Calculated minimum direct gap, density and lattice parameter a of crystals of space group P-3m1 that contain hydrogen

The table below contains 7 crystals of space group P-3m1 that contain hydrogen, together with their minimum direct gap, density and lattice parameter a as calculated in Quantum ESPRESSO with rev-vdW-DF2. The mean atomic mass follows from the chemical formula alone and is not a result of the calculations.

| crystal | minimum direct gap (eV) | density (g/cm³) | a (Å) | mean atomic mass (u) |
|---|---|---|---|---|
| Cd3H4O5 | 0.8 | 5.4 | 3.4887 | 35.10 |
| Zn3H4O5 | 1.7 | 4.5 | 3.1627 | 23.35 |
| Si3H | 1.4 | 1.9 | 3.8571 | 21.32 |
| SiH | 2.1 | 1.5 | 3.8885 | 14.55 |
| Mg2H2O3 | 3.9 | 2.7 | 3.0763 | 14.09 |
| Mg3H4O5 | 3.8 | 2.6 | 3.1114 | 13.08 |
| HC | 3.5 | 1.7 | 2.5337 | 6.51 |

As a general tendency, the minimum direct gap is smaller where the mean atomic mass is higher. The tendency does not hold for every pair. For Mg2H2O3, the mean atomic mass is higher than for HC (14.09 u and 6.51 u), but the minimum direct gap is larger (3.9 eV and 3.5 eV). The largest minimum direct gap in the table belongs to Mg2H2O3, at 3.9 eV, and the smallest to Cd3H4O5, at 0.8 eV.